Crystals of space group P-6m2 that contain nitrogen: mean nearest-neighbour distance and density

We calculate the mean nearest-neighbour distance and density of 9 crystals of space group P-6m2 that contain nitrogen with PET-OMat-S, running UPET 0.3.1, and collect the results in this table. The calculations do not produce the mean atomic mass. We compute it from the formula.

```
crystal,mean nearest-neighbour distance (Å),mean atomic mass (u),density (g/cm³)
Y5GaN6,2.2784,50,5.019
Ta2VN3,2.1712,76,12.298
VMoN2,2.1131,44,7.707
NbMoN2,2.1811,54,8.602
CrMo2N3,2.1261,48,8.256
TaMoN2,2.1960,76,12.052
Cr2CN,2.0220,33,6.602
WMo7N8,2.1620,60,9.920
TaW5N6,2.2057,99,15.652
```

At 2.2784 Å, the mean nearest-neighbour distance of Y5GaN6 is the largest in the table. Cr2CN sits at the other end with 2.0220 Å. The data show a tendency for the mean atomic mass to follow the mean nearest-neighbour distance, so crystals with a larger mean nearest-neighbour distance mostly show a higher mean atomic mass. Y5GaN6 and Ta2VN3 run against this tendency: Y5GaN6 has the larger mean nearest-neighbour distance (2.2784 Å against 2.1712 Å), yet its mean atomic mass is lower (50 u against 76 u). The series VMoN2 2.1131 Å, NbMoN2 2.1811 Å, TaMoN2 2.1960 Å replaces one element by the next one down its group, and the mean nearest-neighbour distance grows at every step.